We calculated the surface energy and mean nearest-neighbour distance of 12 films with (100) faces that contain carbon with PET-OMat-S. The calculations were run in UPET. The results are in the table.

| crystal | crystal structure | film | surface energy (J/m²) | mean nearest-neighbour distance (Å) |
|---|---|---|---|---|
| Nb2CN(100) | Imm2 | 7.5 Å | 2.7 | 2.1429 |
| Nb4V2C3N3(100) | C2/m | 4.6 Å | 2.3 | 2.0606 |
| YNi2B2C(100) | I4/mmm | 7.1 Å | 2.0 | 1.8281 |
| Ti2SiC(100) | Pmn2_1 | 8.9 Å | 1.9 | 2.0929 |
| YMn2GeC(100) | Cmcm | 7.4 Å | 1.7 | 2.0799 |
| Ti2BC(100) | P2_1/m | 4.4 Å | 1.6 | 2.0136 |
| Nb4CN2(100) | I-4m2 | 10.9 Å | 1.5 | 2.1488 |
| Si5C(100) | Imm2 | 5.3 Å | 1.4 | 2.0268 |
| Ti4CS(100) | I-4m2 | 8.9 Å | 1.0 | 2.1291 |
| Si2Ge2SnC(100) | Imm2 | 7.5 Å | 1.0 | 2.0993 |
| Si2GeC(100) | Pmn2_1 | 3.4 Å | 0.8 | 1.9391 |
| Ge3C(100) | P-4m2 | 16.3 Å | 0.6 | 2.1659 |

- Of all the crystals, Nb2CN(100) has the highest surface energy (2.7 J/m²). Ge3C(100) has the lowest surface energy (0.6 J/m²).
- Looking at the surface energy and the mean nearest-neighbour distance together, we find no clear relation between them.
- Of the crystals in the table, 3 contain niobium. On average, their surface energy is 2.2 J/m². For the remaining ones it is 1.3 J/m².